Here are the maximum zone-centre phonon frequency without LO shift, Fermi velocity and mean nearest-neighbour distance I calculated for 6 crystals of space group P3m1 that contain antimony, using PBE as implemented in VASP 6.6.1.

```
crystal	max. phonon at Γ, no LO shift (cm⁻¹)	mean Fermi velocity (×10⁵ m/s)	mean nearest-neighbour distance (Å)
GaBSbAs	688	8.453	2.339
ZnSiSb2	340	3.857	2.617
CoCuSbP	289	4.993	2.376
NiAuSnSb	196	7.064	2.670
Cd2SbCl	164	4.148	2.802
InAuSb2	157	5.946	2.743
```

Cd2SbCl comes out with the largest mean nearest-neighbour distance in the table (2.802 Å), and GaBSbAs with the smallest mean nearest-neighbour distance (2.339 Å). The maximum zone-centre phonon frequency without LO shift and the mean nearest-neighbour distance broadly run against each other here, so that a higher maximum zone-centre phonon frequency without LO shift usually comes with a smaller mean nearest-neighbour distance. Not every pair fits, though. ZnSiSb2 has a maximum zone-centre phonon frequency without LO shift of 340 cm⁻¹ and CoCuSbP one of 289 cm⁻¹, so ZnSiSb2 is the one with the higher maximum zone-centre phonon frequency without LO shift, and still its mean nearest-neighbour distance of 2.617 Å is larger than the 2.376 Å of CoCuSbP.